## Summary of lattice parameter a and density for crystals of space group Fm-3m

The following table contains calculated values of the lattice parameter a and density for 8 crystals of space group Fm-3m. The calculations were performed in GPAW with PBEsol+D3(BJ)+ATM.

```
crystal   a (Å)  density (g/cm³)
Ti3Sn    6.4252             6.57
Ti3Ta    6.3592             8.38
Ta3Ru    6.3446            16.75
Ti3Al    6.2888             4.56
Ti3Si    6.1356             4.94
AlCu3    5.7216             7.71
Fe3Ge    5.6189             8.99
Mn3Si    5.5487             7.50
```

Of the crystals in the table, Ti3Sn has the largest lattice parameter a, at 6.4252 Å, and Mn3Si has the smallest, at 5.5487 Å. From these data, no systematic connection between density and lattice parameter a can be identified. Separating the 4 crystals that contain titanium from the rest gives mean lattice parameters a of 6.3022 Å and 5.8084 Å, respectively.